The table below holds 8 crystals of space group Imm2 that contain nitrogen. Its columns give the volume per atom and formation energy. The values come from calculations with PET-MAD-S 1.6 in UPET.

```
crystal,volume per atom (Å³),formation energy (eV/atom)
Ga2InN3,12.648,-0.4576
Zr2HfCN2,12.288,-1.7290
BaSi6N8,11.969,-1.3417
Zr3Si3N8,11.737,-1.2044
SrSi6N8,11.729,-1.3216
CaSi6N8,11.675,-1.2839
ZrHf2TaNbN5,11.396,-1.5977
Sc2AlIn2N5,11.251,-1.0610
```

The range of the volume per atom runs from 11.251 Å³ for Sc2AlIn2N5 to 12.648 Å³ for Ga2InN3. In this table, knowing the volume per atom of a crystal tells us little about its formation energy. In CaSi6N8 11.675 Å³, SrSi6N8 11.729 Å³, BaSi6N8 11.969 Å³, one element moves down its group. At each step the volume per atom increases.